Computed lattice parameter c, product of resistivity and mean free path and density for crystals of space group I4/mcm

The table lists the lattice parameter c, product of resistivity and mean free path and density of 9 crystals of space group I4/mcm. All values were calculated with r2SCAN in the unnamed plane-wave code.

| crystal | c (Å) | resistivity × mean free path (×10⁻¹⁶ Ω m²) | density (g/cm³) |
|---|---|---|---|
| In2Cu | 5.3485 | 8.3 | 8.310 |
| In2Ir | 5.8093 | 9.9 | 11.630 |
| Sc2Co | 5.6203 | 12.9 | 4.464 |
| CoSn2 | 5.4277 | 14.0 | 9.107 |
| Zr2Ni | 5.2402 | 14.5 | 7.295 |
| Zr2Ir | 5.7784 | 15.0 | 10.182 |
| Hf2Ge | 5.2753 | 19.3 | 12.389 |
| Hf2Si | 5.1754 | 20.8 | 11.502 |
| Hf2Ni | 5.2308 | 31.3 | 12.983 |

Where the product of resistivity and mean free path is larger, the lattice parameter c is usually smaller. Zr2Ir and In2Cu go against this. Zr2Ir has the larger product of resistivity and mean free path (15.0 ×10⁻¹⁶ Ω m² against 8.3 ×10⁻¹⁶ Ω m²), yet its lattice parameter c is larger (5.7784 Å against 5.3485 Å). Hf2Ni has the largest product of resistivity and mean free path in the table, at 31.3 ×10⁻¹⁶ Ω m². In2Cu has the smallest product of resistivity and mean free path, at 8.3 ×10⁻¹⁶ Ω m². The mean product of resistivity and mean free path is 23.8 ×10⁻¹⁶ Ω m² among the 3 crystals that contain hafnium and 12.4 ×10⁻¹⁶ Ω m² among the others.